### Comparison of crystals of space group Cm by volume per atom, refractive index and Young's modulus

Calculated values of volume per atom, refractive index and Young's modulus for 12 crystals of space group Cm are collected in the table. All calculations used PBEsol and were run in the unnamed plane-wave code.

```
crystal        volume per atom (Å³)  long-wavelength refractive index  Young's modulus (GPa)
Mg4Te3S                       30.26                              2.32                  32.78
Mg2Cd2Se3S                    26.23                              2.39                  41.26
Na3Y3Se5S                     24.45                              2.46                  67.10
CuAg2Se2C3SN3                 21.47                              2.07                  25.09
Al2GaAsP2                     21.12                              3.09                 114.73
Ga4AsP3                       20.71                              3.36                 125.51
CaCu2SiSeS3                   19.88                              2.72                  52.43
GaBP2                         15.32                              3.30                 208.05
Sc2GeSnO7                     13.28                              1.99                 120.22
NbAl2SbO8                     11.81                              2.00                 198.63
ScAl3Ga2N6                    11.35                              2.36                 222.83
Sc3AlGaN5                     10.30                              3.04                 343.61
```

The Young's modulus ranges from 25.09 GPa for CuAg2Se2C3SN3 to 343.61 GPa for Sc3AlGaN5. Crystals with a higher Young's modulus tend to have a smaller volume per atom. The trend does not hold for Mg2Cd2Se3S relative to CuAg2Se2C3SN3. The Young's modulus is higher for Mg2Cd2Se3S (41.26 GPa) than for CuAg2Se2C3SN3 (25.09 GPa), while the volume per atom is larger for Mg2Cd2Se3S (26.23 Å³) than for CuAg2Se2C3SN3 (21.47 Å³). Averaged over the 5 crystals that contain sulfur, the Young's modulus is 43.73 GPa, against 190.51 GPa for the rest.

Whether every crystal listed here can actually be made is not settled by such calculations, and some are known only on paper.